# Poisson's ratios for a set of crystals of space group P6_3/mmc

The Poisson's ratios listed here for 7 crystals of space group P6_3/mmc are calculated values (EAM, LAMMPS). The mean atomic mass is not a calculated result but follows from the formula.

```
crystal  mean atomic mass (u)  Poisson's ratio
Mg                      24.30           0.2868
CoCu3                   62.39           0.3234
Ni2Mo                   71.11           0.3304
Ag3Pt                  129.67           0.3603
TiAg3                   92.87           0.3664
Pd                     106.42           0.3824
Au                     196.97           0.4203
```

No crystal in the table exceeds Au in Poisson's ratio (0.4203), and none falls below Mg (0.2868). In this table, a higher Poisson's ratio usually comes with a higher mean atomic mass. The tendency fails for TiAg3 compared with Ag3Pt. Its Poisson's ratio is higher (0.3664 against 0.3603), but its mean atomic mass is lower (92.87 u against 129.67 u).